Each row is one of 8 point defects in crystals that contain carbon. The columns give the defect formation energy and gap between filled and empty levels. These are calculated values (PBEsol, VASP).

| crystal | crystal structure | defect | defect formation energy (eV) | gap between filled and empty levels (eV) |
|---|---|---|---|---|
| SiSnC2 | P3m1 | C vacancy (site 5 of 6), cell of 35 atoms | 2.56 | 0.0 |
| SiC | P6_3mc | Si vacancy (site 1 of 2), cell of 31 atoms | 7.30 | 0.1 |
| Si4SnC5 | R3m | Sn-on-Si antisite (site 4 of 4), cell of 40 atoms | 2.59 | 1.1 |
| Si14SnC | P-42m | Si vacancy (site 2 of 5), cell of 31 atoms | 2.59 | 0.0 |
| YRh3C | Pm-3m | Y vacancy, cell of 39 atoms | 4.85 | 0.0 |
| Si2CO6 | C2 | Si-on-C antisite, cell of 36 atoms | -5.05 | 6.1 |
| Si5SnC6 | P3m1 | H interstitial, cell of 49 atoms | 1.90 | 0.0 |
| Si5Ge2C3 | C2 | Si vacancy (site 2 of 3), cell of 29 atoms | 3.75 | 0.2 |

In this table, gap between filled and empty levels and defect formation energy show no clear relation. Each defect is neutral. Its energy counts atoms that are exchanged with the pure elements.